**Crystals that contain rubidium: density, mean nearest-neighbour distance and band gap**

The table below gives the density, mean nearest-neighbour distance and band gap of 7 crystals that contain rubidium, which I calculated with vdW-DF-C09 in SIESTA 5.4.2. The mean atomic mass column comes from the formula alone, not from the calculations.

\begin{tabular}{lrrrr}
\hline
crystal & mean atomic mass (u) & density (g/cm³) & mean nearest-neighbour distance (Å) & band gap (eV) \\
\hline
RbTlH2 (P4/mmm) & 72.97 & 6.033 & 2.9597 & 0.3 \\
Rb2Se3 (Cmc2\_1) & 81.57 & 4.213 & 2.8522 & 0.6 \\
Rb2Mg2SbP (P4mm) & 62.05 & 3.477 & 3.0298 & 1.1 \\
RbNbO3 (cubic perovskite) & 45.27 & 5.740 & 2.1823 & 1.4 \\
RbCdCl3 (cubic perovskite) & 60.85 & 3.621 & 2.8081 & 1.8 \\
RbAlPBr (Cc) & 55.83 & 3.115 & 2.6478 & 2.1 \\
RbF (rock salt) & 52.23 & 3.978 & 2.7937 & 5.8 \\
\hline
\end{tabular}

- As a rule, a higher mean atomic mass goes with a smaller band gap here, with some exceptions.
- RbAlPBr goes against this. Its mean atomic mass is higher than that of RbNbO3 (55.83 u against 45.27 u), yet its band gap is larger (2.1 eV against 1.4 eV).
- At the top end of band gap is RbF with 5.8 eV. At the bottom end is RbTlH2 with 0.3 eV.